### Computed mean nearest-neighbour distance and surface energy for a set of films with (11-20) faces that contain lithium

The following table lists 9 films with (11-20) faces that contain lithium together with their mean nearest-neighbour distance and surface energy, values that were obtained from PET-OMat-S calculations carried out in UPET.

```
crystal          crystal structure   film  mean nearest-neighbour distance (Å)  surface energy (J/m²)
LiAlO2(11-20)                 R-3m  4.2 Å                                 1.86                    2.1
LiFeN(11-20)                P6_3mc  4.4 Å                                 1.85                    1.3
LiNbO3(11-20)                  R3c  7.8 Å                                 1.90                    1.0
LiTaO3(11-20)                  R-3  7.9 Å                                 1.92                    0.9
Li2ZnSi3(11-20)               P3m1  6.1 Å                                 2.49                    0.8
LiNiSeS(11-20)                P3m1  6.9 Å                                 2.30                    0.6
Li(11-20)                     R-3m  7.7 Å                                 2.96                    0.5
LiGaTe2(11-20)                 R3m  4.3 Å                                 2.58                    0.1
Li2ICl(11-20)                 R-3m  4.0 Å                                 2.40                    0.1
```

The mean nearest-neighbour distance and the surface energy tend to run in opposite directions here: a larger mean nearest-neighbour distance usually goes together with a lower surface energy. The comparison between Li(11-20) and Li2ICl(11-20) does not fit this picture. The mean nearest-neighbour distance of Li(11-20) is 2.96 Å, larger than the 2.40 Å of Li2ICl(11-20), but the surface energy of Li(11-20) is higher, at 0.5 J/m² compared with 0.1 J/m². Within this set, Li(11-20) has the largest mean nearest-neighbour distance, at 2.96 Å, whereas LiFeN(11-20) has the smallest mean nearest-neighbour distance, at 1.85 Å.